This table collects calculated surface energy and mean nearest-neighbour distance for 18 films that contain oxygen. The method throughout is SevenNet-0, and the program is SevenNet.

| crystal | crystal structure | film | surface energy (J/m²) | mean nearest-neighbour distance (Å) |
|---|---|---|---|---|
| SiGeO4(010) | Pc | 14.3 Å | 1.4 | 1.6529 |
| SiO2(001) | rutile | 6.7 Å | 2.7 | 1.7177 |
| Ga3NO3(0001) | P6_3/m | 4.7 Å | 1.1 | 1.8139 |
| AlInO3(10-10) | P6_3/mmc | 8.5 Å | 0.8 | 1.9226 |
| Ba2LaTaO6(010) | C2/m | 6.1 Å | 0.8 | 2.1575 |
| ZrO2(100) | Pca2_1 | 5.3 Å | 0.9 | 2.0349 |
| YTaO4(100) | P2_1 | 10.3 Å | 1.0 | 2.0226 |
| VO2(100) | rutile | 9.2 Å | 0.6 | 1.8291 |
| TiSiO4(010) | Pmn2_1 | 9.0 Å | 0.6 | 1.8029 |
| Li4TaAlO6(010) | Amm2 | 5.2 Å | 0.5 | 1.8643 |
| ZrSeO(001) | P2_13 | 8.7 Å | 0.9 | 2.2400 |
| CaSO4(100) | Cmcm | 3.5 Å | 0.3 | 1.6413 |
| ZrHfO4(010) | Pmmn | 7.2 Å | 0.9 | 2.0406 |
| RhIrO4(010) | Cmmm | 12.9 Å | 0.9 | 1.9637 |
| TaGaO4(010) | Pmc2_1 | 10.0 Å | 0.3 | 1.9530 |
| TiIrO4(100) | Cmmm | 9.6 Å | 0.7 | 1.9351 |
| ZrGeO4(101) | I4_1/a | 8.8 Å | 1.3 | 1.8383 |
| Al2O3(100) | C2/m | 5.7 Å | 0.6 | 1.7983 |

The mean nearest-neighbour distance ranges from 1.6413 Å for CaSO4(100) to 2.2400 Å for ZrSeO(001). Knowing the mean nearest-neighbour distance of a crystal here tells one little about its surface energy. A similar mean nearest-neighbour distance does not guarantee a similar surface energy. For SiGeO4(010) and CaSO4(100) the mean nearest-neighbour distance is 1.6529 Å and 1.6413 Å, while the surface energy is 1.4 J/m² and 0.3 J/m².